### A survey of distance to the site's neighbours and change in volume per atom in point defects in crystals that contain aluminium

The table summarizes MACE-MPA-0 results from MACE for the distance to the site's neighbours and change in volume per atom of 19 point defects in crystals that contain aluminium.

```
crystal	crystal structure	defect	mean distance to neighbours (Å)	change in volume (%)
AlGa2InO6	Cm	Si-doped, cell of 30 atoms	1.670	-1.2
MgZnAl4O8	F-43m	Si-doped, cell of 28 atoms	1.834	-1.2
YAl5N6	P3m1	Ge-doped, cell of 36 atoms	1.925	1.4
AlGa3In4N8	Pm	Sn-doped, cell of 32 atoms	2.104	2.1
InAlN2	P3m1	12.5% O, +1% biaxial strain in the (0001) plane	2.135	0.6
Y2Sc2Al3N7	R-3m	4.76% O	2.297	0.4
AlAgO2	R-3m	P-doped, cell of 52 atoms	2.339	2.0
Al5GaP6	C222	S-doped, cell of 24 atoms	2.458	-0.2
Al4As3P	Pmm2	S-doped, −2.4% biaxial strain in the (001) plane, cell of 32 atoms	2.462	-0.5
Al4GaSb3P2	R3m	As-doped, cell of 30 atoms	2.534	0.8
Al2SbAs	P-4m2	25% Sn	2.661	0.5
TiAlRu2	P4/mmm	25% Ag	2.715	3.9
CaAl2Si2	P-3m1	Pb-doped, cell of 30 atoms	2.716	2.6
AlGa3Sb4	Pm	Ge-doped, cell of 32 atoms	2.720	0.1
AlMo3	Pm-3n	Mn-doped, cell of 32 atoms	2.739	-0.4
Al2NiPt	I4/mmm	Pd-doped, cell of 32 atoms	2.779	-0.2
HfAl3	I4/mmm	Sc-doped, cell of 40 atoms	2.890	0.2
Al3Ag	Cmmm	Pb-doped, cell of 32 atoms	3.027	3.4
CaAl2	cubic Laves	25% La	3.361	1.3
```

Within this table, the distance to the site's neighbours and the change in volume per atom show no clear relation to each other. With a distance to the site's neighbours of 2.716 Å for Pb-doped CaAl2Si2 and 2.739 Å for Mn-doped AlMo3, the two are almost alike in this respect, but their change in volume per atom is quite different: 2.6 % against -0.4 %. Of all entries, CaAl2 with 25% La shows the largest distance to the site's neighbours, 3.361 Å, and Si-doped AlGa2InO6 the smallest, 1.670 Å.